# Bulk modulus and elastic constant C33 of crystals of space group R3m that contain nitrogen

The table below lists the bulk modulus and elastic constant C33 of 16 crystals of space group R3m that contain nitrogen. All values were calculated with MACE-MPA-0 in MACE 0.3.16.

| crystal | bulk modulus (GPa) | C33 (GPa) |
|---|---|---|
| Y2ScAlN4 | 184.85 | 374.9 |
| B5P4N | 172.59 | 374.5 |
| YSc2In2N5 | 168.92 | 339.8 |
| Hf2NbCr2N5 | 242.16 | 330.1 |
| Zr4N3 | 181.68 | 309.1 |
| ZnGeN2 | 146.88 | 301.0 |
| AlGa4P2N3 | 101.95 | 249.8 |
| ZnAlSeN | 101.35 | 222.7 |
| Al5AsP3N | 96.86 | 193.6 |
| Al2Ga3As3N2 | 84.59 | 187.8 |
| Al4Ga4As3PN4 | 86.33 | 180.8 |
| AlIn3SbN3 | 102.09 | 178.0 |
| Al8As4P3N | 87.36 | 151.6 |
| AlGa7As6N2 | 71.69 | 150.1 |
| Ga8As4P3N | 73.58 | 138.9 |
| In8As4P3N | 60.08 | 105.4 |

A higher bulk modulus mostly goes with a higher elastic constant C33 in this table, but not in every case. An exception to this tendency is formed by AlIn3SbN3 and Al5AsP3N. The bulk modulus of AlIn3SbN3 is higher (102.09 GPa against 96.86 GPa), yet its elastic constant C33 (178.0 GPa) is lower than that of Al5AsP3N (193.6 GPa). A second case of this kind is given by Hf2NbCr2N5 and B5P4N. The bulk modulus is 242.16 GPa for Hf2NbCr2N5 and 172.59 GPa for B5P4N, so it is higher for Hf2NbCr2N5. The elastic constant C33, however, is 330.1 GPa for Hf2NbCr2N5 and 374.5 GPa for B5P4N, which means that it is lower for Hf2NbCr2N5. The series Al8As4P3N 87.36 GPa, Ga8As4P3N 73.58 GPa, In8As4P3N 60.08 GPa shows what happens when one element is moved down its group of the periodic table: the bulk modulus decreases at every step.